We ran PET-OMat-S calculations in UPET 0.3.1 for 12 crystals that contain boron, and the table shows the resulting shear modulus, Poisson's ratio and longitudinal speed of sound. The mean atomic mass is not a calculated result. It follows directly from the formula.

```
crystal	structure	shear modulus (GPa)	mean atomic mass (u)	Poisson's ratio	longitudinal speed of sound (km/s)
BN	wurtzite	376	12	0.1126	15.79
Al3GaB2N6	P3m1	102	21	0.2973	9.61
AlB2PN2	P3m1	66	18	0.3483	9.55
Fe3CoB4	C222	134	34	0.2779	7.85
GaB2PN2	P3m1	53	25	0.3656	7.73
Al3BAsP3	Pmm2	51	32	0.2611	7.45
FeBC	P6_3mc	113	26	0.2033	7.37
Co4B3	C2/c	96	38	0.3353	7.11
Al3BAs4	P-43m	49	49	0.2346	6.04
CoPd3B4	Pm	57	53	0.3748	5.68
InB2Sb2As	Imm2	47	76	0.2378	4.84
La3InB	Pm-3m	17	108	0.3207	3.34
```

Looking at mean atomic mass and longitudinal speed of sound side by side, most crystals with a higher mean atomic mass show a lower longitudinal speed of sound. One exception is Fe3CoB4. Its mean atomic mass is higher than that of FeBC (34 u against 26 u), yet its longitudinal speed of sound is higher (7.85 km/s against 7.37 km/s). The 4 crystals that contain nitrogen have a mean longitudinal speed of sound of 10.67 km/s. The others average 6.21 km/s.